Below are r2SCAN values of c-axis phonon-limited resistivity at 300 K, electron–phonon coupling constant and formation energy for 7 crystals that contain gold, all calculated with the unnamed code.

| crystal | structure | c-axis phonon-limited resistivity at 300 K (μΩ cm) | electron–phonon coupling λ | formation energy (eV/atom) |
|---|---|---|---|---|
| NbAu3 | P4/mmm | 23 | 0.41 | -0.13 |
| InAgAu2 | P3m1 | 14 | 0.54 | 0.00 |
| In4NiAu | P4/mmm | 8 | 0.30 | -0.25 |
| Au5Pt3 | R-3m | 4 | 0.17 | 0.03 |
| NiAuSn2 | P-3m1 | 20 | 0.43 | -0.20 |
| InAuPdSn | P3m1 | 25 | 0.73 | -0.37 |
| In2Cu2Au | P3m1 | 12 | 0.33 | -0.11 |

- Au5Pt3 sits at the bottom of the c-axis phonon-limited resistivity at 300 K range with 4 μΩ cm, and InAuPdSn at the top with 25 μΩ cm.
- Across the table, a larger electron–phonon coupling constant and a higher c-axis phonon-limited resistivity at 300 K generally occur together.
- Compared with NbAu3, InAgAu2 has a larger electron–phonon coupling constant (0.54 versus 0.41) and yet a lower c-axis phonon-limited resistivity at 300 K (14 μΩ cm versus 23 μΩ cm).